Table of minimum direct gaps for crystals that contain bromine

The following table collects the calculated minimum direct gaps of 10 crystals that contain bromine. The calculations were carried out in GPAW at the GLLB-SC level. The crystal structures had previously been relaxed with PBE+D3(BJ). Mean atomic masses are included for reference. They are fixed by the formula and are not calculated quantities. The calculations do not show which of these crystals can actually be prepared. Some have been described only theoretically.

<table>
<tr><th>crystal</th><th>structure</th><th>minimum direct gap (eV)</th><th>mean atomic mass (u)</th></tr>
<tr><td>BeBrCl</td><td>Pbam</td><td>9.3</td><td>41.5</td></tr>
<tr><td>CaMgPBr</td><td>R3m</td><td>4.0</td><td>43.8</td></tr>
<tr><td>Zn2BrCl3</td><td>P3m1</td><td>5.2</td><td>52.8</td></tr>
<tr><td>MgCdBr2Cl2</td><td>Cm</td><td>5.6</td><td>61.2</td></tr>
<tr><td>Cd2BrCl3</td><td>P3m1</td><td>5.0</td><td>68.5</td></tr>
<tr><td>HfBr2F2</td><td>Cmmm</td><td>4.8</td><td>75.3</td></tr>
<tr><td>SbSBr</td><td>Pnma</td><td>3.0</td><td>77.9</td></tr>
<tr><td>ZnCd2Br6</td><td>P-3m1</td><td>4.7</td><td>85.5</td></tr>
<tr><td>InBr3</td><td>C2/m</td><td>4.4</td><td>88.6</td></tr>
<tr><td>BiSbSe2Br2</td><td>P2_1/m</td><td>2.5</td><td>108.1</td></tr>
</table>

A higher mean atomic mass goes, as a rule, with a smaller minimum direct gap. An exception is Cd2BrCl3 compared with CaMgPBr. Although Cd2BrCl3 has the higher mean atomic mass, 68.5 u against 43.8 u, its minimum direct gap of 5.0 eV is larger than the 4.0 eV of CaMgPBr.

Of all crystals listed, BeBrCl has the largest minimum direct gap (9.3 eV) and BiSbSe2Br2 the smallest (2.5 eV). The 4 crystals that contain chlorine have a mean minimum direct gap of 6.3 eV. For the remaining crystals the mean is 3.9 eV.